Listed are 8 crystals of space group Fmm2 and their formation energy, band gap and effective electron mass. The calculations used PBEsol and were carried out in GPAW 26.7.0. The mean atomic mass is not a calculated result. It follows from the chemical formula.

| crystal | formation energy (eV/atom) | band gap (eV) | electron mass (mₑ) | mean atomic mass (u) |
|---|---|---|---|---|
| NbTl3Se2S2 | -0.5653 | 1.49 | 0.7 | 116.0 |
| Zn2Cd2TeSeS2 | -0.5776 | 0.69 | 0.1 | 78.3 |
| Hf3SnO8 | -3.0574 | 3.66 | 0.7 | 65.2 |
| BaZrHfSnO6 | -2.9485 | 2.95 | 0.8 | 62.2 |
| Al2In2AsP3 | -0.3673 | 1.28 | 0.3 | 56.4 |
| Na3As2PBr2 | -0.6157 | 0.63 | 1.2 | 51.2 |
| Na4P3C4N | 0.5271 | 2.37 | 1.1 | 20.6 |
| Na4PC4N3 | 0.1291 | 3.09 | 1.6 | 17.7 |

Na4PC4N3 has the largest effective electron mass in the table, 1.6 mₑ. The smallest effective electron mass belongs to Zn2Cd2TeSeS2, at 0.1 mₑ. In most pairs of crystals, the one with the larger effective electron mass has the lower mean atomic mass. Not every crystal fits. NbTl3Se2S2 has the larger effective electron mass (0.7 mₑ, against 0.3 mₑ for Al2In2AsP3) but the higher mean atomic mass (116.0 u, against 56.4 u). Taken as a group, the 3 crystals that contain sodium have a mean effective electron mass of 1.3 mₑ. The remaining crystals have a mean of 0.5 mₑ.